Calculated density and lattice parameter c for crystals of space group P-6m2 that contain selenium

The table below lists the density and lattice parameter c of 8 crystals of space group P-6m2 that contain selenium, all calculated with PBE+D3(BJ) in CP2K.

| crystal | density (g/cm³) | c (Å) |
|---|---|---|
| GaTlTeSe | 6.591 | 16.5010 |
| GaInTeSe | 5.397 | 16.8912 |
| GaInSe2 | 5.265 | 16.3075 |
| In2SeS | 5.042 | 16.4653 |
| GaSe | 5.013 | 15.8774 |
| GaInSeS | 4.835 | 16.1126 |
| Ga2SeS | 4.494 | 15.7242 |
| Al2SeS | 3.013 | 15.8841 |

GaInTeSe has the largest lattice parameter c here, 16.8912 Å, while Ga2SeS has the smallest lattice parameter c, 15.7242 Å. Crystals with a higher density mostly have a larger lattice parameter c as well. The tendency does not hold everywhere. Compare GaTlTeSe and GaInTeSe: the density is 6.591 g/cm³ for GaTlTeSe and 5.397 g/cm³ for GaInTeSe, while the lattice parameter c is 16.5010 Å for GaTlTeSe and 16.8912 Å for GaInTeSe, so the lattice parameter c of GaTlTeSe is smaller. Averaged over the 4 crystals that contain indium, the lattice parameter c is 16.4442 Å. For the rest it is 15.9967 Å.